Crystals that contain germanium and their formation energy and bulk modulus

For 12 crystals that contain germanium, the formation energy and bulk modulus were calculated with PET-OMat-S. The program used was UPET. The table below shows the results. The mean atomic mass in the table is not a result of the calculations. It follows directly from the chemical formula.

```
crystal       structure  formation energy (eV/atom)  bulk modulus (GPa)  mean atomic mass (u)
NiPd2IrGe2        P-4m2                      −0.388                 161                   102
Pd3PtSi2Ge2          Pm                      −0.505                 139                    89
Si3Ge5Pb2            C2                       0.159                  54                    86
CoAgGe2          Pmc2_1                       0.001                  93                    78
HfTiSi2Ge2           C2                      −0.434                 122                    71
NiCuGe2            Pnnm                      −0.090                 119                    67
Ge5Se3S2           R-3m                      −0.200                  56                    66
GaCo4Ge3         Pmc2_1                      −0.211                 142                    65
AlNi2Ge         Heusler                      −0.373                 150                    54
Si3GeSnC             P1                       0.233                  90                    48
Si2Ge5C3            R3m                       0.469                 101                    46
ZrSi2GeSn2N8         Pm                      −0.438                 129                    41
```

NiPd2IrGe2 has the highest bulk modulus, 161 GPa. Si3Ge5Pb2 has the lowest, 54 GPa. When the crystals are compared by bulk modulus, those with a higher bulk modulus mostly have a lower formation energy.

NiPd2IrGe2 and Pd3PtSi2Ge2 do not follow this tendency. NiPd2IrGe2 has the higher bulk modulus (161 GPa against 139 GPa), but its formation energy is higher (−0.388 eV/atom against −0.505 eV/atom). The mean bulk modulus is 143 GPa for the 3 crystals that contain nickel and 103 GPa for the crystals that do not.